## Computed density and volume per atom for a set of crystals that contain selenium

Calculations with PET-OMat-S in UPET yielded the density and volume per atom of 15 crystals that contain selenium, which are listed below. Only the mean atomic mass is taken directly from the formula rather than from the calculations.

| crystal | density (g/cm³) | volume per atom (Å³) | mean atomic mass (u) |
|---|---|---|---|
| KSbSe2 (P2/c) | 3.816 | 34.7 | 79.70 |
| Cd2TeSe (Pmc2_1) | 5.425 | 33.0 | 107.85 |
| Pb5Te2Se3 (R-3m) | 7.900 | 32.1 | 152.81 |
| Cd5Te2Se2S (R3m) | 5.292 | 31.6 | 100.73 |
| Ga2Tl2Te3Se (Pma2) | 6.672 | 31.4 | 126.25 |
| KYSe2 (R-3m) | 4.016 | 29.6 | 71.49 |
| Mg4Te2SeS (Cm) | 3.263 | 29.5 | 57.93 |
| CdSn2Pb3Se6 (Cmmm) | 7.057 | 28.3 | 120.44 |
| ZnCdHgSe3 (Imm2) | 6.088 | 28.0 | 102.55 |
| Ba2AlAsSe6 (P4/mmm) | 5.192 | 27.2 | 85.04 |
| GaCuHg2Se4 (I-4) | 6.697 | 26.4 | 106.29 |
| Na3AlGeSe (Ima2) | 2.668 | 25.7 | 41.26 |
| MgPbSe2 (R-3m) | 6.376 | 25.4 | 97.36 |
| Zn4Se3S (P-6m2) | 4.561 | 24.1 | 66.31 |
| Mg5SeS4 (I-4m2) | 2.291 | 23.8 | 32.87 |

In general, a higher density is accompanied by a higher mean atomic mass. Not all crystals follow this pattern. The density is higher for MgPbSe2 (6.376 g/cm³) than for Cd2TeSe (5.425 g/cm³), whereas the mean atomic mass of MgPbSe2 (97.36 u) is lower than that of Cd2TeSe (107.85 u). Heavier atoms would by themselves raise the density of Cd2TeSe. However, its volume per atom of 33.0 Å³, compared with 25.4 Å³ for MgPbSe2, more than compensates, and as density is the mean atomic mass divided by the volume per atom, Cd2TeSe ends up the less dense crystal.